### Single layers: electron affinity and ionisation energy

Listed are 7 single layers with their electron affinity and ionisation energy, as calculated with LDA in GPAW. Before the calculations, each structure was relaxed with PBE+D3(BJ).

| crystal | electron affinity (eV) | ionisation energy (eV) |
|---|---|---|
| YBr3 | 3.75 | 7.569 |
| BiSbI6 | 4.24 | 6.451 |
| Bi2Sb4Te6Se3 | 4.38 | 5.132 |
| In3Se2S | 4.53 | 6.116 |
| ScSbTe2Se | 4.82 | 4.968 |
| LiInI2Br2 | 5.05 | 6.650 |
| Bi2S3 | 5.60 | 6.582 |

Bi2S3 has the largest electron affinity in the table, 5.60 eV. The smallest electron affinity, 3.75 eV, belongs to YBr3. The electron affinity varies without clear regard to the ionisation energy.